# Crystals that contain cobalt: net spin moment per atom, degree of spin polarisation near the Fermi level and density of states near the Fermi level

For 9 crystals that contain cobalt, we calculated net spin moment per atom, degree of spin polarisation near the Fermi level and density of states near the Fermi level with PBE in SIESTA 5.4.2. The results are in the table. Before the calculations, the structures were relaxed with PBEsol. The mean atomic mass was not computed. It is taken from each formula.

```
crystal            net moment per atom (μB)  mean atomic mass (u)  degree of spin polarisation (%)  DOS within 0.2 eV of the Fermi level (states/eV per atom)
Fe3Co2Ni (Cmmm)                        2.06                 57.35                               71                                                       0.88
Co2Rh (P-3m1)                          1.17                 73.59                                8                                                       1.04
Co2PtIr (I-4m2)                        0.86                126.29                                6                                                       1.47
CoAg (P4/nmm)                          0.82                 83.40                               57                                                       0.74
TlCo2Se2 (I4/mmm)                      0.35                 96.04                               25                                                       0.71
Sr2CoMoO6 (Fm-3m)                      0.30                 42.61                               94                                                       0.40
CoNi4Cu5 (P-6m2)                       0.18                 61.14                               24                                                       0.89
Al3CoRh4 (P3m1)                        0.13                 68.94                               11                                                       0.66
ZrCoGe2 (Pmc2_1)                       0.04                 73.85                                9                                                       0.59
```

Where the net spin moment per atom is larger, the density of states near the Fermi level is usually higher too. Not all crystals follow this. Fe3Co2Ni has a larger net spin moment per atom than Co2PtIr, 2.06 μB against 0.86 μB. Its density of states near the Fermi level, 0.88 states/eV per atom, is still lower than the 1.47 states/eV per atom of Co2PtIr. The same holds for CoAg and CoNi4Cu5. CoAg has a larger net spin moment per atom than CoNi4Cu5 (0.82 μB and 0.18 μB). Its density of states near the Fermi level, however, is lower (0.74 states/eV per atom and 0.89 states/eV per atom). Across the table, the net spin moment per atom ranges from 0.04 μB for ZrCoGe2 to 2.06 μB for Fe3Co2Ni.